**Comparison of mean nearest-neighbour distance and density of states near the Fermi level across crystals of two elements**

The table lists the mean nearest-neighbour distance and density of states near the Fermi level of 15 crystals of two elements, calculated with PW91 in VASP 6.6.1. The mean atomic mass follows directly from each formula and is not a calculated quantity.

| crystal | structure | mean atomic mass (u) | mean nearest-neighbour distance (Å) | DOS within 0.2 eV of the Fermi level (states/eV per atom) |
|---|---|---|---|---|
| TiW | Cmmm | 115.9 | 2.741 | 1.411 |
| Y2C | R-3m | 63.3 | 2.478 | 0.931 |
| CrSi2 | fluorite | 36.1 | 2.455 | 0.869 |
| Nb2Hg | P6_3/mmc | 128.8 | 2.799 | 0.635 |
| ScPt | CsCl type | 120.0 | 2.862 | 0.634 |
| RuO2 | rutile | 44.4 | 1.955 | 0.586 |
| HfMo2 | cubic Laves | 123.5 | 2.833 | 0.541 |
| OsO2 | rutile | 74.1 | 1.974 | 0.509 |
| GaNi | CsCl type | 64.2 | 2.529 | 0.447 |
| Li2Zn | R3m | 26.4 | 2.800 | 0.402 |
| OsSe2 | rutile | 116.1 | 2.472 | 0.364 |
| HfN | zinc blende | 96.2 | 2.126 | 0.329 |
| OsS2 | rutile | 84.8 | 2.341 | 0.292 |
| NiSi | Pnma | 43.4 | 2.287 | 0.289 |
| GePb7 | P-43m | 190.4 | 2.918 | 0.284 |

No clear relation between density of states near the Fermi level and mean nearest-neighbour distance is apparent in this table. NiSi and GePb7 have nearly the same density of states near the Fermi level, 0.289 states/eV per atom and 0.284 states/eV per atom, but clearly different mean nearest-neighbour distances, 2.287 Å and 2.918 Å. TiW shows the highest density of states near the Fermi level of the set, 1.411 states/eV per atom, and GePb7 the lowest, 0.284 states/eV per atom. In the series OsO2 0.509 states/eV per atom, OsS2 0.292 states/eV per atom, OsSe2 0.364 states/eV per atom, only one element changes, moving down its group, but the density of states near the Fermi level neither rises nor falls throughout.